For 9 crystals that contain oxygen, the minimum optical phonon frequency, elastic constant C33 and transverse speed of sound were computed with PET-OMAD-S using UPET, and the results are given in the table.

```
crystal              min. optical phonon at Γ (cm⁻¹)  C33 (GPa)  transverse speed of sound (km/s)
Ba3In2O5F2 (I4/mmm)                               39     125.37                             2.392
Ta2PbO6 (P-31m)                                   44      91.05                             2.216
ZnCdO2 (R3m)                                      60     211.34                             2.010
LaVO4 (I4_1/amd)                                  80     208.08                             2.571
ZrO2 (P4_2/nmc)                                  120     296.67                             3.616
MgCdC2O6 (R-3)                                   125     117.62                             3.401
HfSiO4 (I4_1/a)                                  146     346.81                             3.824
Al3Ga3WO12 (R3)                                  150     324.79                             4.015
SnSiO4 (I4_1/a)                                  154     207.50                             3.432
```

There is a general tendency for the minimum optical phonon frequency to be higher when the transverse speed of sound is higher. Against this tendency, the minimum optical phonon frequency of Ba3In2O5F2 is lower than that of ZnCdO2, 39 cm⁻¹ as opposed to 60 cm⁻¹, even though Ba3In2O5F2 has the higher transverse speed of sound of the two (2.392 km/s as opposed to 2.010 km/s). In the case of HfSiO4 and SnSiO4, too, the expected relation does not hold. The transverse speed of sound of HfSiO4 is higher (3.824 km/s versus 3.432 km/s for SnSiO4), but the minimum optical phonon frequency of HfSiO4 is lower (146 cm⁻¹ versus 154 cm⁻¹).